Formation energy, volume per atom and shear modulus in a set of crystals of space group P2_1/m

The table below gives the formation energy, volume per atom and shear modulus of 9 crystals of space group P2_1/m. I calculated all values with MACE-MPA-0+D3(BJ) in MACE.

\begin{tabular}{lrrr}
\hline
crystal & formation energy (eV/atom) & volume per atom (Å³) & shear modulus (GPa) \\
\hline
Ge2SnN4 & -0.078 & 13.85 & 47.2 \\
SiGeSnN4 & -0.420 & 13.10 & 54.9 \\
CuSO3 & -0.743 & 12.18 & 22.4 \\
ScAlInN3 & -1.052 & 10.73 & 124.7 \\
Hf2TeSe3 & -1.232 & 25.55 & 24.4 \\
CdBiBrO2 & -1.361 & 20.07 & 18.7 \\
ThS3 & -1.654 & 24.34 & 18.6 \\
La2Si2O7 & -3.448 & 14.75 & 42.2 \\
Lu2Si2O7 & -3.493 & 12.21 & 70.4 \\
\hline
\end{tabular}

The volume per atom is largest for Hf2TeSe3 and smallest for ScAlInN3, with values of 25.55 Å³ and 10.73 Å³. A larger volume per atom usually goes with a lower shear modulus in this table. Ge2SnN4 does not fit this tendency: its volume per atom is larger than that of CuSO3 (13.85 Å³ against 12.18 Å³), yet its shear modulus is higher (47.2 GPa against 22.4 GPa). Hf2TeSe3 and CdBiBrO2 also depart from the tendency. Although the volume per atom of Hf2TeSe3 is larger, at 25.55 Å³ compared with 20.07 Å³ for CdBiBrO2, its shear modulus (24.4 GPa) is higher than that of CdBiBrO2 (18.7 GPa). Of the crystals in the table, 3 contain nitrogen. Their mean volume per atom is 12.56 Å³, compared with 18.18 Å³ for the remaining ones. Although the volume per atom is almost equal for CuSO3 (12.18 Å³) and Lu2Si2O7 (12.21 Å³), the shear modulus is 22.4 GPa for CuSO3 and 70.4 GPa for Lu2Si2O7. Such calculations cannot establish that all of these crystals can be made. Some of them have only been described on paper.